The table lists 6 crystals of three elements. For each, it gives the formation energy and volume per atom. All values were calculated with PET-MAD-S 1.6 in UPET 0.3.1.

```
crystal           formation energy (eV/atom)  volume per atom (Å³)
ZrZnN2 (Ima2)                          -0.71                  17.8
Mg14AlGa (P-6m2)                        0.00                  21.6
SrCaF4 (Imma)                          -4.26                  14.9
Hf4TiC5 (C2/m)                         -1.09                  12.1
SiGe5P8 (Pm)                            0.20                  22.9
Li3SbS4 (I-43m)                        -0.87                  19.8
```

A higher formation energy mostly goes with a larger volume per atom. The link is not strict. Not every pair fits. ZrZnN2 has the higher formation energy, -0.71 eV/atom compared with -0.87 eV/atom for Li3SbS4. Its volume per atom, 17.8 Å³, is smaller than the 19.8 Å³ of Li3SbS4. Among these crystals, SiGe5P8 has the largest volume per atom. Hf4TiC5 has the smallest one.